Results for crystals that contain iron: density of states near the Fermi level and net spin moment per atom

For 12 crystals that contain iron, the density of states near the Fermi level and net spin moment per atom were calculated with r2SCAN, using VASP 6.6.1. The results are given in the table below. The crystal structures had been relaxed with PBEsol before these calculations were run.

| crystal | structure | DOS within 0.2 eV of the Fermi level (states/eV per atom) | net moment per atom (μB) |
|---|---|---|---|
| Fe3Ni2 | R-3m | 0.91 | 1.99 |
| Fe3CoNi3 | Cm | 0.83 | 1.73 |
| MnFe6Ge | P4/mmm | 0.74 | 2.13 |
| Fe4CoNi3 | I4/mmm | 0.70 | 1.81 |
| Fe3Ni2Pd | C2/m | 0.69 | 1.71 |
| Fe2Ni5Pt | Cmmm | 0.60 | 1.30 |
| MnFe2Co3Ni2 | Pmmm | 0.57 | 1.93 |
| FeSbTeC | Pmn2_1 | 0.56 | 0.00 |
| GaFe3P | Pm-3m | 0.47 | 1.23 |
| FeCoB2 | P2_1/m | 0.46 | 0.30 |
| LaFeO3 | cubic perovskite | 0.33 | 0.75 |
| FeSe3C | R-3c | 0.28 | 0.38 |

The net spin moment per atom and the density of states near the Fermi level mostly move in the same direction. A crystal with a larger net spin moment per atom usually also has a higher density of states near the Fermi level. One exception: LaFeO3 has a larger net spin moment per atom than FeSbTeC (0.75 μB against 0.00 μB), while the density of states near the Fermi level of LaFeO3 is lower (0.33 states/eV per atom against 0.56 states/eV per atom). In the comparison of MnFe2Co3Ni2 with Fe3CoNi3, the tendency is broken as well. The net spin moment per atom is 1.93 μB for MnFe2Co3Ni2 and 1.73 μB for Fe3CoNi3, so MnFe2Co3Ni2 has the larger net spin moment per atom. The density of states near the Fermi level of MnFe2Co3Ni2 is still lower, with 0.57 states/eV per atom against 0.83 states/eV per atom. The net spin moment per atom ranges from 0.00 μB for FeSbTeC to 2.13 μB for MnFe6Ge.